The table lists distance to the site's neighbours and change in volume per atom for 13 copper-doped crystals that contain oxygen. All values were calculated with SevenNet-0 in SevenNet.

| crystal | crystal structure | defect | mean distance to neighbours (Å) | change in volume (%) |
|---|---|---|---|---|
| Zn2Co3O8 | P6_3mc | Cu-doped, cell of 26 atoms | 2.032 | 0.219 |
| MgO | rock salt | Cu-doped, cell of 54 atoms | 2.158 | 0.072 |
| Mg2NbAlO6 | R3 | Cu-doped, cell of 40 atoms | 2.137 | 0.006 |
| Mg2Hf3O8 | P6_3mc | Cu-doped, cell of 26 atoms | 2.135 | -0.039 |
| MgGa2O4 | spinel | Cu-doped, cell of 28 atoms | 2.007 | -0.080 |
| Mg2ZnO3 | C2/c | Cu-doped, cell of 36 atoms | 2.163 | -0.154 |
| Mg3ZnO4 | P2/m | Cu-doped, cell of 32 atoms | 2.157 | -0.212 |
| MgCdO2 | P-4m2 | Cu-doped, cell of 32 atoms | 2.032 | -0.236 |
| HfO2 | P2_1/c | Cu-doped, cell of 24 atoms | 2.147 | -0.469 |
| GeFe2O4 | spinel | Cu-doped, cell of 28 atoms | 1.986 | -0.586 |
| PtO | P4_2/mmc | Cu-doped, cell of 32 atoms | 2.035 | -1.078 |
| Cd2SnO4 | Pbam | Cu-doped, cell of 28 atoms | 2.272 | -1.386 |
| ZrHfO4 | P-4m2 | Cu-doped, cell of 24 atoms | 1.910 | -2.450 |

Of all entries, Cu-doped Zn2Co3O8 shows the largest change in volume per atom (0.219 %) and Cu-doped ZrHfO4 the smallest (-2.450 %). No clear link between change in volume per atom and distance to the site's neighbours appears here. Of the crystals listed, 7 contain magnesium. For them the change in volume per atom averages -0.092 %. The remaining crystals average -0.958 %.